Table of volume per atom, product of resistivity and mean free path and Fermi velocity for crystals that contain germanium

For 11 crystals that contain germanium, the table gives the volume per atom, product of resistivity and mean free path and Fermi velocity. The values come from calculations with PBE, carried out in VASP 6.6.1. Unlike the other columns, the mean atomic mass requires no calculation beyond the formula.

\begin{tabular}{lrrrrr}
\hline
crystal & structure & volume per atom (Å³) & resistivity × mean free path (×10⁻¹⁶ Ω m²) & mean atomic mass (u) & mean Fermi velocity (×10⁵ m/s) \\
\hline
BaGe & Cmcm & 33.9 & 55.474 & 105.0 & 3.61 \\
ScGe & Cmcm & 19.3 & 15.849 & 58.8 & 4.39 \\
Ag3Ge & Cu3Au type & 17.9 & 9.748 & 99.1 & 10.02 \\
ZnAg2Ge & Heusler & 17.6 & 10.292 & 88.4 & 10.00 \\
TaWGe & P3m1 & 17.6 & 13.847 & 145.8 & 4.59 \\
TiGe & rock salt & 17.5 & 34.830 & 60.2 & 3.50 \\
WGe & WC type & 16.1 & 21.866 & 128.2 & 4.81 \\
HfRu2Ge & P4/mmm & 15.5 & 29.094 & 113.3 & 2.77 \\
WSiGe & I4mm & 14.6 & 43.590 & 94.9 & 4.77 \\
LiPd2Ge & Heusler & 14.1 & 8.099 & 73.1 & 7.02 \\
Ru2SiGe & Heusler & 13.3 & 14.528 & 75.7 & 8.40 \\
\hline
\end{tabular}

The product of resistivity and mean free path and the Fermi velocity broadly run in opposite directions. BaGe and HfRu2Ge form an exception. The product of resistivity and mean free path of BaGe (55.474 ×10⁻¹⁶ Ω m²) is larger than that of HfRu2Ge (29.094 ×10⁻¹⁶ Ω m²). Even so, the Fermi velocity of BaGe (3.61 ×10⁵ m/s) is higher than that of HfRu2Ge (2.77 ×10⁵ m/s). The tendency also fails for ZnAg2Ge and LiPd2Ge. The product of resistivity and mean free path is larger for ZnAg2Ge (10.292 ×10⁻¹⁶ Ω m²) than for LiPd2Ge (8.099 ×10⁻¹⁶ Ω m²). The Fermi velocity, by contrast, is higher for ZnAg2Ge (10.00 ×10⁵ m/s) than for LiPd2Ge (7.02 ×10⁵ m/s). PBE usually gives volumes slightly larger than measured. The densities it gives are therefore slightly too low.